**Calculated gap between filled and empty levels, defect formation energy and maximum atomic spin moment of point defects in crystals that contain aluminium**

The table lists the gap between filled and empty levels, defect formation energy and maximum atomic spin moment of 14 point defects in crystals that contain aluminium, calculated with r2SCAN in VASP.

```
crystal	crystal structure	defect	gap between filled and empty levels (eV)	defect formation energy (eV)	max. spin moment of an atom (μB)
Al6GaP7	Cm	P vacancy (site 1 of 7), cell of 41 atoms	0.000	4.81	0.072
TaAlO4	Pbcn	Al vacancy, cell of 47 atoms	0.000	13.25	0.424
LuAl3O6	R3	Al vacancy (site 2 of 3), cell of 39 atoms	0.000	12.34	0.383
Al4AsP3	Pm	Al-on-P antisite (site 1 of 3), cell of 32 atoms	0.379	4.67	0.182
Al5InN6	Cm	N vacancy (site 3 of 6), cell of 35 atoms	0.320	6.42	0.099
Al3SbAs2	I-4m2	As vacancy, cell of 29 atoms	0.219	4.54	0.042
AlBN2	R3m	Al vacancy, cell of 63 atoms	1.246	7.61	0.615
Na7Al3O8	P-1	Na vacancy (site 7 of 7), cell of 35 atoms	0.000	3.74	0.174
Al3Ga2InN6	Cm	Al vacancy (site 1 of 3), cell of 35 atoms	0.317	9.45	0.517
AlGa4InP6	P3m1	Ga vacancy (site 2 of 4), cell of 35 atoms	0.000	4.75	0.317
Al4BAs5	R3m	As vacancy (site 3 of 5), cell of 29 atoms	0.000	4.05	0.050
Al3Ga2P5	Cm	Ga vacancy (site 1 of 2), cell of 29 atoms	0.225	4.91	0.302
Sc3Al2GaN6	R3	Sc vacancy, cell of 23 atoms	0.051	9.98	0.552
Al2O3	R-3	Al vacancy (site 3 of 3), cell of 39 atoms	0.354	11.80	0.576
```

The maximum atomic spin moment ranges from 0.042 μB for the As vacancy in Al3SbAs2 to 0.615 μB for the Al vacancy in AlBN2. The maximum atomic spin moment and the defect formation energy tend to rise together. The Al vacancy in AlBN2 and the Al vacancy in TaAlO4 go against this: the Al vacancy in AlBN2 has the larger maximum atomic spin moment (0.615 μB against 0.424 μB), yet its defect formation energy is lower (7.61 eV against 13.25 eV). The mean maximum atomic spin moment is 0.091 μB over the 3 crystals that contain arsenic and 0.366 μB over the remainder. We treat the defects as neutral. Their energies refer to exchange of atoms with the pure elements.